For 12 crystals that contain indium, formation energy and volume per atom were computed at the PET-OMAD-S level with UPET, as listed below. The mean atomic mass is derived from the composition alone, not from the calculations.

| crystal | structure | formation energy (eV/atom) | volume per atom (Å³) | mean atomic mass (u) |
|---|---|---|---|---|
| In7Pt3 | Im-3m | −0.442 | 21.1 | 139 |
| InAlN2 | P-6m2 | −0.408 | 12.6 | 42 |
| ScInB2N4 | P3m1 | −0.384 | 10.2 | 30 |
| In4Te2SeS | Cm | −0.326 | 28.2 | 103 |
| InB2P3 | Imm2 | −0.136 | 15.1 | 38 |
| Ga5In2Sb5P2 | Cm | −0.128 | 27.3 | 89 |
| GaInTe3 | P6_3/mmc | −0.079 | 31.3 | 113 |
| InSbSe3 | R3m | −0.048 | 24.3 | 95 |
| In2CuIr | P4/mmm | 0.025 | 16.5 | 121 |
| In2SbAs3 | P-6m2 | 0.041 | 23.4 | 96 |
| InN | rock salt | 0.147 | 12.6 | 64 |
| In4As3N | Cmmm | 0.165 | 20.1 | 87 |

Crystals with a larger volume per atom mostly have a higher mean atomic mass as well. Counterexample: Ga5In2Sb5P2, volume per atom 27.3 Å³, mean atomic mass 89 u, against In2CuIr, volume per atom 16.5 Å³, mean atomic mass 121 u. The volume per atom is larger for Ga5In2Sb5P2, the mean atomic mass lower.